Calculations with r2SCAN in VASP 6.6.1 were carried out for 8 crystals of space group Cm that contain sulfur. The table lists the resulting band gaps. The crystal structures had been relaxed with r2SCAN+rVV10 beforehand. Unlike the other columns, the mean atomic mass came directly from the composition.

<table>
<tr><th>crystal</th><th>band gap (eV)</th><th>mean atomic mass (u)</th></tr>
<tr><td>Tl3AsSeS2</td><td>1.1</td><td>119</td></tr>
<tr><td>W2Te3S</td><td>1.0</td><td>130</td></tr>
<tr><td>W3Te5S</td><td>1.0</td><td>136</td></tr>
<tr><td>Mo2Te3S</td><td>0.7</td><td>101</td></tr>
<tr><td>Au3AsSeS2</td><td>0.5</td><td>116</td></tr>
<tr><td>Ga3AsSeS2</td><td>0.3</td><td>61</td></tr>
<tr><td>Al3AsSeS2</td><td>0.0</td><td>43</td></tr>
<tr><td>Sb3AsSeS2</td><td>0.0</td><td>83</td></tr>
</table>

The mean band gap was 0.4 eV among the 5 crystals that contain selenium and 0.9 eV among the rest. A larger band gap mostly went together with a higher mean atomic mass. Against the tendency, Tl3AsSeS2 shows a larger band gap than W3Te5S (1.1 eV vs. 1.0 eV), while its mean atomic mass is lower (119 u vs. 136 u).

It was not determined here whether each crystal could actually be produced. Some existed only as calculated structures.